## Calculated minimum direct gaps for crystals that contain oxygen

For this report, 14 crystals that contain oxygen were studied. Their minimum direct gaps, as calculated with revPBE in SIESTA, are shown in the table. A separate method, r2SCAN, was used to relax the crystal structures before these calculations were made. It should be said that the mean atomic mass is taken from the formula and not from the calculations.

| crystal | mean atomic mass (u) | minimum direct gap (eV) |
|---|---|---|
| Mg2Zn3CdO6 (Pmmm) | 37.8 | 1.590 |
| BaNaZrBiO6 (F-43m) | 55.7 | 1.385 |
| SrMgTi2O6 (I4mm) | 30.4 | 2.565 |
| ScInO3 (R32) | 41.6 | 3.247 |
| KScZr2O6 (Amm2) | 36.2 | 3.666 |
| SrCaTi2O6 (I4mm) | 31.9 | 1.966 |
| Sc2TaNbO8 (Immm) | 41.0 | 2.250 |
| BaSrTi2O6 (I4mm) | 41.7 | 1.831 |
| RbLaTa2O7 (P4/mmm) | 63.5 | 2.492 |
| Sr2ZrTiO6 (Fm-3m) | 41.0 | 2.430 |
| NbAlO4 (Pbcn) | 30.6 | 2.804 |
| Na3PN2O6 (Imm2) | 18.7 | 2.423 |
| Hf3GeO8 (P2/m) | 61.3 | 2.607 |
| BaSrTi2O6 (P4/mmm) | 41.7 | 2.047 |

Comparing the mean atomic mass with the minimum direct gap does not show a clear pattern in this table. Of the crystals in the table, KScZr2O6 has the largest minimum direct gap, at 3.666 eV, and BaNaZrBiO6 has the smallest minimum direct gap, at 1.385 eV. A mean minimum direct gap of 3.054 eV is found for the 3 crystals that contain scandium, while the other crystals have a mean of 2.195 eV. ScInO3 and BaSrTi2O6 (I4mm) are almost equal in mean atomic mass, at 41.6 u and 41.7 u, yet they differ clearly in minimum direct gap, which is 3.247 eV for ScInO3 and 1.831 eV for BaSrTi2O6 (I4mm).